The table lists the minimum direct gap, ionisation energy and electron affinity of 8 single layers. All values were calculated with PBE+D3(BJ) in GPAW. Before these calculations, the structures were relaxed with a different method, PBEsol.

```
crystal     minimum direct gap (eV)  ionisation energy (eV)  electron affinity (eV)
Na2SnH6Se6                    2.047                   5.305                    3.27
BiSbSe3                       0.905                   5.567                    4.93
BiPS3                         0.954                   5.570                    4.83
Na2SnH6S6                     2.820                   5.607                    2.79
BiAsS3                        1.452                   5.810                    4.45
Na2SnH6O6                     3.995                   5.979                    1.99
GaBiS3                        1.921                   6.011                    4.24
MgCdCl4                       4.595                   8.085                    3.49
```

There is an inverse trend between the minimum direct gap and the electron affinity. Crystals with a larger minimum direct gap mostly show a smaller electron affinity. An exception is MgCdCl4. Its minimum direct gap of 4.595 eV is larger than the 2.820 eV of Na2SnH6S6. Its electron affinity of 3.49 eV is larger than the 2.79 eV of Na2SnH6S6.